Calculated maximum zone-centre phonon frequency without LO shift, elastic constant C11 and Poisson's ratio for crystals of two elements

Below you will find 6 crystals of two elements, each with its maximum zone-centre phonon frequency without LO shift, elastic constant C11 and Poisson's ratio as calculated in SevenNet with SevenNet-0.

| crystal | max. phonon at Γ, no LO shift (cm⁻¹) | C11 (GPa) | Poisson's ratio |
|---|---|---|---|
| GaSb (zinc blende) | 181.5 | 58.63 | 0.33 |
| MgAg (CsCl type) | 173.0 | 62.84 | 0.41 |
| GaAs (zinc blende) | 217.2 | 85.38 | 0.30 |
| GaP (zinc blende) | 287.1 | 100.20 | 0.33 |
| ZnS (wurtzite) | 296.7 | 114.71 | 0.31 |
| TiPt3 (Cu3Au type) | 130.1 | 299.76 | 0.39 |

The maximum zone-centre phonon frequency without LO shift and the Poisson's ratio mostly move in opposite directions here, with a higher maximum zone-centre phonon frequency without LO shift usually meaning a lower Poisson's ratio. The tendency does not hold for MgAg and TiPt3. Although MgAg has a higher maximum zone-centre phonon frequency without LO shift (173.0 cm⁻¹ against 130.1 cm⁻¹), its Poisson's ratio (0.41) is higher than that of TiPt3 (0.39).